**Maximum zone-centre phonon frequency without LO shift, elastic constant C44 and elastic constant C13 for a set of crystals that contain iron**

Calculations with MACE-MPA-0 in MACE were carried out for 18 crystals that contain iron, and the resulting maximum zone-centre phonon frequency without LO shift, elastic constant C44 and elastic constant C13 are tabulated below.

```json
[
  {"crystal": "FeNiSi4 (R-3m)", "max. phonon at Γ, no LO shift (cm⁻¹)": 303, "C44 (GPa)": 33.5, "C13 (GPa)": 101},
  {"crystal": "ScAlFe4N2 (P-6m2)", "max. phonon at Γ, no LO shift (cm⁻¹)": 444, "C44 (GPa)": 33.8, "C13 (GPa)": 113},
  {"crystal": "MnFeTe2 (P-3m1)", "max. phonon at Γ, no LO shift (cm⁻¹)": 159, "C44 (GPa)": 38.4, "C13 (GPa)": 29},
  {"crystal": "Fe2CoPd (P3m1)", "max. phonon at Γ, no LO shift (cm⁻¹)": 222, "C44 (GPa)": 38.5, "C13 (GPa)": 103},
  {"crystal": "Mg3FeS8 (R-3)", "max. phonon at Γ, no LO shift (cm⁻¹)": 512, "C44 (GPa)": 43.1, "C13 (GPa)": 42},
  {"crystal": "FePd (WC type)", "max. phonon at Γ, no LO shift (cm⁻¹)": 227, "C44 (GPa)": 48.2, "C13 (GPa)": 99},
  {"crystal": "Fe3Co2Pd (P-3m1)", "max. phonon at Γ, no LO shift (cm⁻¹)": 254, "C44 (GPa)": 61.5, "C13 (GPa)": 112},
  {"crystal": "FeCoPd (P3m1)", "max. phonon at Γ, no LO shift (cm⁻¹)": 240, "C44 (GPa)": 62.9, "C13 (GPa)": 94},
  {"crystal": "Mn3GaFe3Si (R3m)", "max. phonon at Γ, no LO shift (cm⁻¹)": 343, "C44 (GPa)": 63.5, "C13 (GPa)": 78},
  {"crystal": "FeRuSi4 (R-3m)", "max. phonon at Γ, no LO shift (cm⁻¹)": 317, "C44 (GPa)": 65.2, "C13 (GPa)": 132},
  {"crystal": "Fe3MoGe4 (R3)", "max. phonon at Γ, no LO shift (cm⁻¹)": 241, "C44 (GPa)": 68.2, "C13 (GPa)": 73},
  {"crystal": "Fe2Co2N (P4/mmm)", "max. phonon at Γ, no LO shift (cm⁻¹)": 595, "C44 (GPa)": 91.8, "C13 (GPa)": 159},
  {"crystal": "MnFe3N (P4/mmm)", "max. phonon at Γ, no LO shift (cm⁻¹)": 629, "C44 (GPa)": 99.9, "C13 (GPa)": 126},
  {"crystal": "MnFeNi3Pt3 (P4mm)", "max. phonon at Γ, no LO shift (cm⁻¹)": 243, "C44 (GPa)": 118.5, "C13 (GPa)": 170},
  {"crystal": "FeCoNi2 (P4mm)", "max. phonon at Γ, no LO shift (cm⁻¹)": 248, "C44 (GPa)": 119.8, "C13 (GPa)": 150},
  {"crystal": "Fe2Co3Pt3 (P4mm)", "max. phonon at Γ, no LO shift (cm⁻¹)": 224, "C44 (GPa)": 121.5, "C13 (GPa)": 182},
  {"crystal": "Fe2Co2NiPt (P4mm)", "max. phonon at Γ, no LO shift (cm⁻¹)": 239, "C44 (GPa)": 128.5, "C13 (GPa)": 190},
  {"crystal": "FeCo2Pt (P4/mmm)", "max. phonon at Γ, no LO shift (cm⁻¹)": 201, "C44 (GPa)": 129.2, "C13 (GPa)": 161}
]
```

At one end of the range lies MnFe3N, whose maximum zone-centre phonon frequency without LO shift of 629 cm⁻¹ is the highest in the table. At the other end lies MnFeTe2, with 159 cm⁻¹. No clear relation between the maximum zone-centre phonon frequency without LO shift and the elastic constant C44 can be seen in this table.

If FeCoPd is compared with MnFeNi3Pt3, the values of maximum zone-centre phonon frequency without LO shift, 240 cm⁻¹ and 243 cm⁻¹, are seen to be close, while those of elastic constant C44, 62.9 GPa and 118.5 GPa, are not. If the crystals that contain nitrogen are taken separately, 3 in number, their mean maximum zone-centre phonon frequency without LO shift is found to be 556 cm⁻¹, compared with 265 cm⁻¹ for the remainder.